Calculated values of lattice parameters a for 9 crystals of space group P-6m2 that contain sulfur are collected in the table. The calculations used optB86b-vdW in VASP 6.6.1. The mean atomic mass is not a result of the calculations but follows directly from the formula.

```
crystal     a (Å)  mean atomic mass (u)
NbWS4      3.2469                    67
WMoSe2S2   3.2309                    84
WTeS       3.3370                   114
GaInS2     3.7340                    62
TiTeS      3.4554                    69
ReMoSe2S2  3.1749                    84
NbTeS      3.4357                    84
NbFeSe2S2  3.3052                    62
TaTeS      3.4157                   114
```

No clear link between the lattice parameter a and the mean atomic mass can be seen here. With 3.7340 Å, GaInS2 has the largest lattice parameter a in the table, while ReMoSe2S2 has the smallest, 3.1749 Å.